Calculated volume per atom, Poisson's ratio and elastic constant C12 for crystals that contain hafnium

We calculated the volume per atom, Poisson's ratio and elastic constant C12 of 6 crystals that contain hafnium with PBEsol, using VASP 6.6.1, and the results are collected in the table.

```
crystal,structure,volume per atom (Å³),Poisson's ratio,C12 (GPa)
HfZnO3,R3c,11.41,0.316,154.6
Hf3CN2,P6_322,11.64,0.238,161.8
Hf4CN2,I4/mmm,13.25,0.267,156.4
Hf2RuC,P6_3/mmc,14.73,0.298,108.3
HfV,CsCl type,17.33,0.389,91.7
HfPt,CsCl type,17.76,0.421,186.6
```

The volume per atom spans from 11.41 Å³ for HfZnO3 up to 17.76 Å³ for HfPt. As a rule, though not a strict one, the crystals with a higher Poisson's ratio are also those with a larger volume per atom. HfZnO3 does not fit this tendency: its Poisson's ratio is higher than that of Hf4CN2 (0.316 against 0.267), yet its volume per atom is smaller (11.41 Å³ against 13.25 Å³).